**Sheets that contain lead compared by mean nearest-neighbour distance and band gap**

Below are 8 sheets that contain lead. For each, mean nearest-neighbour distance and band gap were computed with PBEsol in CP2K.

| crystal | mean nearest-neighbour distance (Å) | band gap (eV) |
|---|---|---|
| Ga2PbTe4 | 2.89 | 0.00 |
| Sc2PbTe4 | 2.96 | 0.73 |
| SnPbO2 | 2.30 | 2.66 |
| PbP | 2.67 | 0.67 |
| TiPbTe2Se2 | 2.68 | 0.00 |
| PbBi2Te4 | 3.15 | 0.95 |
| PbTeS | 2.90 | 0.00 |
| Pb2SeS | 2.76 | 1.27 |

The mean nearest-neighbour distance does not follow the band gap in any clear way.